### Calculated distance to the site's neighbours, maximum atomic spin moment and change in volume per atom for point defects in crystals that contain oxygen

We calculated distance to the site's neighbours, maximum atomic spin moment and change in volume per atom for 11 point defects in crystals that contain oxygen with PBE, running VASP. The values follow.

\begin{tabular}{lrrrrr}
\hline
crystal & crystal structure & defect & mean distance to neighbours (Å) & max. spin moment of an atom (μB) & change in volume (\%) \\
\hline
Si2GeO6 & C2 & B-doped, cell of 36 atoms & 1.4765 & 0.2 & -3.4 \\
YFe3B4O12 & R32 & 8.33\% N & 1.4586 & 4.1 & -0.9 \\
LuAl2BiO6 & R3 & Sn-doped, cell of 40 atoms & 2.3075 & 0.3 & -0.4 \\
GaBO3 & R-3c & 4.17\% N & 1.4632 & 0.6 & 0.6 \\
LiTi2O4 & spinel & Fe-doped, cell of 28 atoms & 1.9949 & 3.3 & 0.9 \\
Cr2SiO4 & Fddd & Ge-doped, cell of 28 atoms & 1.7733 & 3.2 & 1.9 \\
LiO & P6\_3/mmc & F-doped, cell of 32 atoms & 1.9679 & 0.2 & 2.2 \\
Y2O3 & P-3m1 & As-doped, +1\% biaxial strain in the (0001) plane, cell of 30 atoms & 2.7873 & 0.3 & 3.6 \\
Na2IrO3 & C2/m & 25\% Bi & 2.2720 & 0.6 & 5.1 \\
Sr2HfRuO6 & I4/m & 8.33\% Cl & 2.3904 & 1.3 & 5.7 \\
ScAlO3 & R3c & 25\% Pb & 2.3563 & 0.2 & 11.7 \\
\hline
\end{tabular}

The distance to the site's neighbours is largest for As-doped Y2O3 and smallest for YFe3B4O12 with 8.33% N. Broadly, distance to the site's neighbours rises with change in volume per atom. Ge-doped Cr2SiO4 and Sn-doped LuAl2BiO6 go against this tendency. The change in volume per atom of Ge-doped Cr2SiO4 is 1.9 % and that of Sn-doped LuAl2BiO6 is -0.4 %, but the distance to the site's neighbours of Ge-doped Cr2SiO4, 1.7733 Å, is smaller than that of Sn-doped LuAl2BiO6, 2.3075 Å.